Antimony vacancies in crystals that contain arsenic: outward shift of the neighbours and defect formation energy

The values in the following table, the outward shift of the neighbours and defect formation energy of 16 antimony vacancies in crystals that contain arsenic, were obtained from MACE-MPA-0 calculations in MACE.

```
crystal      crystal structure                                                               defect  mean outward shift of neighbours (Å)  defect formation energy (eV)
Al3SbAs2                  Imm2                                         Sb vacancy, cell of 29 atoms                                 −0.51                           2.8
RuSbAs                  Pmn2_1  Sb vacancy, −1% biaxial strain in the (010) plane, cell of 23 atoms                                  0.12                           2.3
AlInSbAs                  Pmm2                                         Sb vacancy, cell of 31 atoms                                 −0.57                           2.0
Al3SbAsP                  P3m1                                         Sb vacancy, cell of 23 atoms                                 −0.41                           2.2
In5Sb2AsP2                  Cm                           Sb vacancy (site 1 of 2), cell of 29 atoms                                 −0.55                           1.6
Zn2Ni2SbAs                P4mm                                         Sb vacancy, cell of 23 atoms                                  0.09                           1.4
Ga2SbAs                   P3m1                           Sb vacancy (site 1 of 3), cell of 35 atoms                                 −0.44                           2.1
Ga4SbAsP2                  I-4                                         Sb vacancy, cell of 31 atoms                                 −0.31                           2.5
Al3Sb2As                  Imm2                                         Sb vacancy, cell of 29 atoms                                 −0.60                           2.8
In4Sb3As                   R3m                           Sb vacancy (site 3 of 3), cell of 31 atoms                                 −0.62                           1.7
Al3GaSb3As                 R3m                 Sb vacancy (next to 1 Al and 3 Ga), cell of 31 atoms                                 −0.32                           2.5
Ga4Sb2AsP                   Cm                           Sb vacancy (site 2 of 2), cell of 31 atoms                                 −0.55                           1.7
Al3In3Sb5As               Pmm2                           Sb vacancy (site 1 of 5), cell of 23 atoms                                 −0.29                           2.2
In7Sb2As5                 Immm                                         Sb vacancy, cell of 27 atoms                                  0.07                           0.1
Ga2InSbAs2                P3m1                                         Sb vacancy, cell of 23 atoms                                 −0.53                           2.2
Li6SbAs                   R-3m                                         Sb vacancy, cell of 31 atoms                                  0.07                           3.4
```

Of the crystals in the table, the Sb vacancy in Li6SbAs has the highest defect formation energy, at 3.4 eV, while the Sb vacancy in In7Sb2As5 has the lowest, at 0.1 eV. For these crystals, there is no evident connection between the defect formation energy and the outward shift of the neighbours. Averaged over the 6 crystals that contain indium, the defect formation energy comes to 1.6 eV. For the remaining crystals the mean is 2.4 eV.

The defect energies are for neutral defects, with atoms exchanged with the pure elements.